Calculated values of formation energy, volume per atom and density for crystals of space group Cmcm

The table collects the calculated formation energy, volume per atom and density of 17 crystals of space group Cmcm, obtained with LDA as implemented in GPAW 26.7.0. The column of mean atomic masses is given by the formula of each crystal rather than by the calculations.

| crystal | formation energy (eV/atom) | volume per atom (Å³) | density (g/cm³) | mean atomic mass (u) |
|---|---|---|---|---|
| Li4GeO4 | −2.2150 | 9.4 | 3.22 | 18.27 |
| VMnO4 | −2.2686 | 10.4 | 4.51 | 28.31 |
| VB | −0.8932 | 8.7 | 5.91 | 30.88 |
| TiSi2 | −0.6670 | 13.7 | 4.21 | 34.68 |
| Y3NbO7 | −3.7457 | 12.3 | 5.77 | 42.87 |
| LiTaO3 | −2.8156 | 13.5 | 5.81 | 47.18 |
| LiAgS | −0.6614 | 17.3 | 4.71 | 48.96 |
| CaGe | −0.7462 | 23.2 | 4.03 | 56.35 |
| La3NbO7 | −3.6492 | 14.2 | 6.60 | 56.51 |
| K2NiAs2 | −0.4377 | 24.2 | 3.94 | 57.35 |
| SrSi | −0.5412 | 26.0 | 3.69 | 57.85 |
| VGa | −0.1563 | 13.4 | 7.45 | 60.33 |
| Ta2AlC3 | −0.3695 | 10.3 | 11.39 | 70.82 |
| ZrCu | −0.1568 | 16.4 | 7.85 | 77.39 |
| CaSn | −0.7442 | 28.1 | 4.69 | 79.39 |
| SrPd | −0.5685 | 25.1 | 6.43 | 97.02 |
| BaPd | −0.4969 | 28.1 | 7.21 | 121.88 |

A broad positive relation between mean atomic mass and formation energy is seen: the crystals with a higher mean atomic mass mostly show a higher formation energy. An exception to this tendency is provided by La3NbO7 and TiSi2: La3NbO7 has the higher mean atomic mass of the two (56.51 u against 34.68 u), yet its formation energy (−3.6492 eV/atom) is lower than that of TiSi2 (−0.6670 eV/atom).

CaSn and K2NiAs2 likewise run counter to the trend, since for CaSn a higher mean atomic mass (79.39 u versus 57.35 u) is accompanied by a lower formation energy (−0.7442 eV/atom versus −0.4377 eV/atom). Nearly matching mean atomic masses (56.35 u and 56.51 u) are found for CaGe and La3NbO7, yet their formation energies of −0.7462 eV/atom and −3.6492 eV/atom are clearly distinct. Volumes obtained with LDA usually fall slightly below the measured values. The densities are correspondingly slightly too high.